Calculated maximum gap near the Fermi level and outward shift of the neighbours of point defects in crystals that contain antimony

The entries in the table are the maximum gap near the Fermi level and outward shift of the neighbours of 10 point defects in crystals that contain antimony, computed with r2SCAN in VASP.

| crystal | crystal structure | defect | max. gap near the Fermi level (eV) | mean outward shift of neighbours (Å) |
|---|---|---|---|---|
| Al3GaSbAs3 | R3m | As-on-Ga antisite, cell of 32 atoms | 0.52 | 0.124 |
| MgSb2O6 | P4_2/mnm | Sb-on-Mg antisite, cell of 36 atoms | 0.93 | 0.106 |
| BiSbTe3 | – | Bi-on-Sb antisite, sheet, cell of 20 atoms | 1.10 | 0.050 |
| BiSb3Te2Se4 | – | Bi-on-Se antisite (site 2 of 4), sheet, cell of 20 atoms | 0.68 | −0.022 |
| Al3SbAs2 | I-4m2 | Al-on-Sb antisite, cell of 30 atoms | 0.47 | −0.057 |
| Bi2Sb2Te5S | – | Sb-on-Te antisite (site 1 of 5), sheet, cell of 20 atoms | 0.86 | −0.159 |
| GaSb | zinc blende | Ga-on-Sb antisite, cell of 32 atoms | 0.29 | −0.203 |
| AlIn2Sb3 | I-4m2 | Al vacancy, cell of 29 atoms | 0.60 | −0.219 |
| AlGa3Sb2As2 | Pmm2 | Ga vacancy (site 2 of 4), cell of 31 atoms | 0.36 | −0.315 |
| Ga3Sb2As | I-4m2 | Ga vacancy (next to 4 Sb), cell of 29 atoms | 0.27 | −0.349 |

The outward shift of the neighbours and the maximum gap near the Fermi level go roughly hand in hand: a larger outward shift of the neighbours usually comes with a larger maximum gap near the Fermi level. The As-on-Ga antisite in Al3GaSbAs3 and the Sb-on-Te antisite in Bi2Sb2Te5S go against this trend. The As-on-Ga antisite in Al3GaSbAs3 has the larger outward shift of the neighbours of the two (0.124 Å against −0.159 Å), yet its maximum gap near the Fermi level, 0.52 eV, is smaller than that of the Sb-on-Te antisite in Bi2Sb2Te5S, 0.86 eV.